Crystals that contain gallium, with calculated formation energy and volume per atom

The table below lists formation energy and volume per atom for 12 crystals that contain gallium, calculated with LDA in CP2K. Mean atomic masses follow from the formulas alone and are not part of the computed results.

```
crystal      structure  formation energy (eV/atom)  mean atomic mass (u)  volume per atom (Å³)
AlGaO3             R-3                     -2.7568                 28.94                 8.931
AlGa2N3          I-4m2                     -1.1229                 34.74                10.864
Sc2Al2GaAs5       Imm2                     -0.5723                 58.82                24.014
Al2GaB3N6         Amm2                     -0.5511                 20.01                11.040
MgGaInSnN4          Pm                     -0.5138                 47.95                13.350
AlGa3P4           P3m1                     -0.4703                 45.01                19.787
Ga4Te3S             Cm                     -0.4059                 86.72                27.095
AlGa4In3As8         Pm                     -0.2882                 78.11                24.141
GaMoAs            I4mm                     -0.2682                 80.20                14.631
Ga3In2As5          R3m                     -0.2540                 81.34                24.370
GaInGe2Te6        P312                     -0.1414                109.54                29.506
GaInSbP           C2/m                      0.0884                 84.32                21.017
```

- The data show that a higher mean atomic mass is usually found alongside a higher formation energy.
- An exception is found in Al2GaB3N6 and AlGa2N3: the formation energy of Al2GaB3N6 is higher (-0.5511 eV/atom against -1.1229 eV/atom), but its mean atomic mass of 20.01 u is lower than the 34.74 u of AlGa2N3.
- Among these crystals the formation energy is highest for GaInSbP (0.0884 eV/atom) and lowest for AlGaO3 (-2.7568 eV/atom).
- For the 6 entries that contain aluminium, the mean formation energy comes to -0.9603 eV/atom. The rest of the table averages -0.2492 eV/atom.